Below are 12 crystals of the Cu3Au type that contain oxygen with their volumes per atom, as calculated using the unnamed code with PBE. No calculation is behind the mean atomic mass. It is fixed by the formula.

```
crystal  volume per atom (Å³)  mean atomic mass (u)
W3O                      14.7                 141.9
Hf3O                     18.7                 137.9
Ba3O                     33.1                 107.0
Cd3O                     18.4                  88.3
Sr3O                     36.2                  69.7
Ga3O                     16.1                  56.3
Zn3O                     13.4                  53.0
Co3O                     10.9                  48.2
Mn3O                     10.9                  45.2
InO3                     10.5                  40.7
CuO3                      9.5                  27.9
Si3O                     13.1                  25.1
```

Volume per atom ranges from 9.5 Å³ for CuO3 up to 36.2 Å³ for Sr3O. By and large, mean atomic mass increases along with volume per atom across these crystals. One exception: Sr3O has the larger volume per atom (36.2 Å³ against 14.7 Å³ for W3O), yet its mean atomic mass (69.7 u) is lower than that of W3O (141.9 u).